The table lists the lattice parameter a and density of 16 crystals of the CsCl type, calculated with PBE in VASP 6.6.1. The mean atomic mass in the table is not a result of the calculations. It follows directly from the chemical formula.

```
crystal	a (Å)	density (g/cm³)	mean atomic mass (u)
OsO	2.7937	15.75	103.11
GeN	2.8153	6.45	43.32
TmO	2.9091	12.47	92.46
LiW	2.9861	11.90	95.39
HgH	3.0752	11.51	100.80
AuRu	3.1667	15.63	149.02
OsBr	3.2129	13.46	135.07
BeBr	3.2321	4.37	44.46
AuW	3.2329	18.72	190.41
KF	3.2573	2.79	29.05
HfGe	3.3469	11.12	125.56
CdAg	3.3908	9.38	110.14
LaSc	3.9369	5.00	91.93
RbSi	4.0805	2.77	56.78
KMn	4.1535	2.18	47.02
BaCr	4.1727	4.33	94.66
```

The largest lattice parameter a in the table belongs to BaCr, at 4.1727 Å, and the smallest lattice parameter a to OsO, at 2.7937 Å. On the whole, the density and the lattice parameter a move in opposite directions, with a higher density mostly matching a smaller lattice parameter a. A departure from this pattern appears for AuW and GeN. The density is higher for AuW (18.72 g/cm³) than for GeN (6.45 g/cm³), yet the lattice parameter a is larger for AuW (3.2329 Å) than for GeN (2.8153 Å). A similar density does not guarantee a similar lattice parameter a. BeBr and BaCr have a density of 4.37 g/cm³ and 4.33 g/cm³ but a lattice parameter a of 3.2321 Å and 4.1727 Å.